We take 10 crystals of space group Pm that contain carbon and compare their mean nearest-neighbour distance, density and formation energy, calculated with LDA using VASP. No calculation is needed for the mean atomic mass, since the formula fixes it.

\begin{tabular}{lrrrr}
\hline
crystal & mean atomic mass (u) & mean nearest-neighbour distance (Å) & density (g/cm³) & formation energy (eV/atom) \\
\hline
Ge8Pb3C & 101.2 & 2.37 & 7.073 & 0.367 \\
Si3GeSnC3 & 39.0 & 1.97 & 4.740 & 0.265 \\
Ge8Sn3C & 79.1 & 2.33 & 5.779 & 0.248 \\
TiSi8SnC10 & 25.6 & 1.89 & 3.889 & -0.076 \\
NbWCN & 75.7 & 2.03 & 11.195 & -0.514 \\
NbMo3C2N2 & 54.1 & 2.16 & 8.878 & -0.590 \\
SnH5CI2BrN2 & 41.5 & 1.62 & 3.723 & -0.610 \\
SnH5CIBr2N2 & 37.5 & 1.59 & 3.514 & -0.629 \\
Ta2W3C2N3 & 97.9 & 2.18 & 15.830 & -0.838 \\
Nb2W3C2N3 & 80.3 & 2.18 & 12.995 & -0.843 \\
\hline
\end{tabular}

The largest mean nearest-neighbour distance belongs to Ge8Pb3C, at 2.37 Å, and the smallest mean nearest-neighbour distance to SnH5CIBr2N2, at 1.59 Å. As the mean atomic mass goes up, the mean nearest-neighbour distance mostly goes up with it. Take Ta2W3C2N3 and Ge8Sn3C: the mean atomic mass is higher for Ta2W3C2N3 (97.9 u against 79.1 u), but the mean nearest-neighbour distance is smaller (2.18 Å against 2.33 Å). Keep in mind that LDA usually underestimates volumes a little. The densities are then a little too high.